Calculated with HSE06 in VASP 6.6.1, the minimum direct gaps of 14 crystals of space group P4/nmm are set out below. The structures used had previously been relaxed with PBEsol. Unlike the other values, the mean atomic mass is fixed by the formula and was not calculated.

```
crystal,mean atomic mass (u),minimum direct gap (eV)
PbIF,118,2.765
PbBrF,102,3.545
BaIF,94,4.910
CuBiSeO,92,1.387
SrIF,78,5.543
NaAgSe,70,1.006
BaClF,64,6.816
BaCuSF,63,2.744
SnClF,58,3.896
NaCuSe,55,1.257
SrClF,47,7.337
ZrSO,46,1.548
KLiSe,42,3.698
CaClF,32,7.262
```

There is no evident connection here between minimum direct gap and mean atomic mass. The largest minimum direct gap in the table belongs to SrClF, at 7.337 eV, and the smallest to NaAgSe, at 1.006 eV.